The distance to the site's neighbours and change in volume per atom of 6 gold-doped crystals that contain oxygen were calculated with PET-OMat-S+D3(BJ) in UPET, and the results are collected in the following table.

```
crystal    crystal structure                      defect  mean distance to neighbours (Å)  change in volume (%)
ScZnInO4                 R3m  Au-doped, cell of 28 atoms                            2.252                  2.01
MgZnGeO4                Imma  Au-doped, cell of 28 atoms                            2.268                  3.28
Mg2Sn3O8              P6_3mc  Au-doped, cell of 26 atoms                            2.226                  3.35
Zn2GeSnO6                 R3  Au-doped, cell of 40 atoms                            2.152                  2.30
ZnSn2O3               P2_1/m  Au-doped, cell of 24 atoms                            2.517                 -0.57
ZnO              zinc blende  Au-doped, cell of 32 atoms                            2.291                  1.79
```

Of all the crystals in the table, Au-doped ZnSn2O3 has the largest distance to the site's neighbours, 2.517 Å, and Au-doped Zn2GeSnO6 the smallest, 2.152 Å. As a rule, though not without exceptions, a larger distance to the site's neighbours goes together with a smaller change in volume per atom in this table. One exception is Au-doped MgZnGeO4 compared with Au-doped ScZnInO4. Its distance to the site's neighbours of 2.268 Å exceeds the 2.252 Å of Au-doped ScZnInO4, while its change in volume per atom of 3.28 % is larger than the 2.01 % of Au-doped ScZnInO4.